This data set contains 13 indium-doped crystals. For each, the unnamed code with r2SCAN provides the calculated distance to the site's neighbours, change in volume per atom and density of states near the Fermi level.

```
crystal        crystal structure                                                              defect  mean distance to neighbours (Å)  change in volume (%)  DOS within 0.4 eV of the Fermi level (states/eV per atom)
TaSi4C5                     P3m1                                          In-doped, cell of 70 atoms                           2.1717                 1.238                                                      0.176
TaC                    rock salt                                          In-doped, cell of 54 atoms                           2.2972                 0.718                                                      0.270
Si5Ge5SnC                     Pm                                          In-doped, cell of 24 atoms                           2.5366                 2.287                                                      0.116
ZnCu                        R-3m                                          In-doped, cell of 32 atoms                           2.6969                 2.207                                                      0.256
Ag2HgSnTe2Se2               Fmm2                                          In-doped, cell of 32 atoms                           2.7055                −0.436                                                      0.238
IrSn2                   fluorite                                          In-doped, cell of 24 atoms                           2.7946                 0.068                                                      0.417
Al8Mo3                      C2/m                                          In-doped, cell of 33 atoms                           2.8250                 1.345                                                      0.177
Li2Ga4PtRh                  R-3m  In-doped, +2% biaxial strain in the (0001) plane, cell of 32 atoms                           2.9001                 0.643                                                      0.318
Ti5Ga4                  P6_3/mcm                                          In-doped, cell of 36 atoms                           2.9221                 1.635                                                      0.925
AgAu3                     I4/mmm                                          In-doped, cell of 32 atoms                           2.9315                 0.617                                                      0.269
Ta2GaC                  P6_3/mmc                                          In-doped, cell of 32 atoms                           2.9963                 1.224                                                      0.342
ThCoSn                     P-62m                                          In-doped, cell of 27 atoms                           3.1011                −0.028                                                      0.458
Y2ZnPt                    P4/mmm                                          In-doped, cell of 32 atoms                           3.3173                 1.260                                                      0.535
```

The density of states near the Fermi level ranges from 0.116 states/eV per atom for In-doped Si5Ge5SnC to 0.925 states/eV per atom for In-doped Ti5Ga4. The density of states near the Fermi level and the distance to the site's neighbours tend to rise together: a higher density of states near the Fermi level usually comes with a larger distance to the site's neighbours. The tendency does not hold for In-doped TaC and In-doped Al8Mo3. Although In-doped TaC has a higher density of states near the Fermi level (0.270 states/eV per atom, against 0.177 states/eV per atom for In-doped Al8Mo3), its distance to the site's neighbours of 2.2972 Å is smaller than the 2.8250 Å of In-doped Al8Mo3. In-doped IrSn2 also breaks the tendency: its density of states near the Fermi level of 0.417 states/eV per atom is higher than the 0.269 states/eV per atom of In-doped AgAu3, yet its distance to the site's neighbours of 2.7946 Å is smaller than the 2.9315 Å of In-doped AgAu3. With densities of states near the Fermi level of 0.176 states/eV per atom and 0.177 states/eV per atom, In-doped TaSi4C5 and In-doped Al8Mo3 are almost alike in this respect. Their distances to the site's neighbours, 2.1717 Å and 2.8250 Å, are not.